**Calculated product of resistivity and mean free path, density and mean nearest-neighbour distance of crystals of space group Imm2**

We calculate the product of resistivity and mean free path, density and mean nearest-neighbour distance of 17 crystals of space group Imm2 with PBEsol, using VASP 6.6.1, and collect the values in the table below.

```
crystal    resistivity × mean free path (×10⁻¹⁶ Ω m²)  density (g/cm³)  mean nearest-neighbour distance (Å)
IrRu3                                           4.922           15.241                               2.6408
Pt3Ru                                           6.653           19.451                               2.7160
FeCoNi                                          6.862            9.010                               2.4420
FeCoPt                                          7.293           13.802                               2.5514
TiNbMo2                                         7.540            8.699                               2.6919
Pd3Ru                                           7.980           12.270                               2.6869
FeCoPd                                          7.997            9.958                               2.5139
Cu3Pt                                           8.911           12.861                               2.5517
Zn3Ag                                           9.172            8.642                               2.6945
TiTaVC3                                         9.626            8.807                               2.1222
Zn3Cd                                           9.755            7.942                               2.7146
ZnAg3                                          10.341           10.118                               2.7514
ZnTl3                                          11.290           10.880                               2.9220
Ti2NbMoN2                                      13.267            6.919                               2.0340
Y3Hf                                           14.399            6.601                               3.2904
TiIn3                                          18.913            7.736                               2.9680
MgSc3                                          26.896            2.845                               3.1524
```

The product of resistivity and mean free path ranges from 4.922 ×10⁻¹⁶ Ω m² for IrRu3 to 26.896 ×10⁻¹⁶ Ω m² for MgSc3. Ranking the crystals by product of resistivity and mean free path and by density gives broadly opposite orders, with a larger product of resistivity and mean free path usually meaning a lower density. The tendency does not hold between Cu3Pt and FeCoNi: the product of resistivity and mean free path is 8.911 ×10⁻¹⁶ Ω m² for Cu3Pt and 6.862 ×10⁻¹⁶ Ω m² for FeCoNi, but the density is 12.861 g/cm³ for Cu3Pt and 9.010 g/cm³ for FeCoNi, so Cu3Pt has the higher density. In the series FeCoNi 6.862 ×10⁻¹⁶ Ω m², FeCoPd 7.997 ×10⁻¹⁶ Ω m², FeCoPt 7.293 ×10⁻¹⁶ Ω m², one element moves down its group, and the product of resistivity and mean free path rises at some steps and falls at others. Averaged over the 3 crystals that contain ruthenium, the product of resistivity and mean free path is 6.518 ×10⁻¹⁶ Ω m², compared with 11.590 ×10⁻¹⁶ Ω m² for the rest.